# The volume per atom and minimum direct gap of crystals that contain bismuth

This table holds calculated volume per atom and minimum direct gap for 7 crystals that contain bismuth. The method was RPBE+D3, run in VASP.

<table>
<tr><th>crystal</th><th>volume per atom (Å³)</th><th>minimum direct gap (eV)</th></tr>
<tr><td>BiClO (P4/nmm)</td><td>19.612</td><td>2.94</td></tr>
<tr><td>BiBrO (P4/nmm)</td><td>21.914</td><td>2.35</td></tr>
<tr><td>Ag3Bi2SbS6 (P-3m1)</td><td>22.185</td><td>0.84</td></tr>
<tr><td>BiIO (P4/nmm)</td><td>25.640</td><td>1.78</td></tr>
<tr><td>CaLiBi (P4/nmm)</td><td>26.898</td><td>0.81</td></tr>
<tr><td>BiSbTeSe2 (R3m)</td><td>30.356</td><td>0.54</td></tr>
<tr><td>BiSbTe2Se (R3m)</td><td>32.255</td><td>0.48</td></tr>
</table>

For BiSbTe2Se, the volume per atom is 32.255 Å³. No other crystal here reaches that. At the other end stands BiClO, with 19.612 Å³. Crystals with a larger minimum direct gap mostly have a smaller volume per atom. Check BiIO and Ag3Bi2SbS6 for yourself. BiIO has the larger minimum direct gap (1.78 eV, against 0.84 eV for Ag3Bi2SbS6), yet its volume per atom (25.640 Å³) is larger than that of Ag3Bi2SbS6 (22.185 Å³). Consider BiClO 19.612 Å³, BiBrO 21.914 Å³, BiIO 25.640 Å³. Only one element changes, moving down a group. Each step raises the volume per atom. Averaged over the 3 crystals that contain oxygen, the volume per atom is 22.389 Å³. Averaged over the others, it is 27.924 Å³.